Results for crystals of four elements: volume per atom and density

This table holds calculated values of volume per atom and density for 9 crystals of four elements. The calculations used PBE and were run in the unnamed code.

```
crystal     structure  volume per atom (Å³)  density (g/cm³)
Ta5NbC2N           P1                  13.8            13.86
CrTl2Pb2O6     I4/mmm                  15.4             9.52
Hf2Pb2N3F3       Pmmm                  15.2             9.51
ScTaMnCo         P4mm                  14.9             9.50
Ta2WSi3C6        P3m1                  12.2             7.97
Li2MgZnAg4       R-3m                  16.6             6.68
Ti2Pb2SO5        Amm2                  16.0             6.46
GaIn2Te2S2         Pm                  30.5             4.82
Rb2HgPdI6      I4/mmm                  43.6             4.72
```

Of all entries, Rb2HgPdI6 has the largest volume per atom, 43.6 Å³, and Ta2WSi3C6 the smallest, 12.2 Å³. The table shows a tendency for the volume per atom to drop as the density rises. Compare CrTl2Pb2O6 and Ta2WSi3C6: the density is 9.52 g/cm³ for CrTl2Pb2O6 and 7.97 g/cm³ for Ta2WSi3C6, while the volume per atom is 15.4 Å³ and 12.2 Å³. Against the tendency, the volume per atom of CrTl2Pb2O6 is larger. The atoms of CrTl2Pb2O6 take up more room than those of Ta2WSi3C6, yet CrTl2Pb2O6 has the higher density. This follows from its higher mean atomic mass, 88.3 u compared with 58.5 u. Among the 3 crystals that contain tantalum, the volume per atom averages 13.6 Å³. Outside this group the average is 22.9 Å³.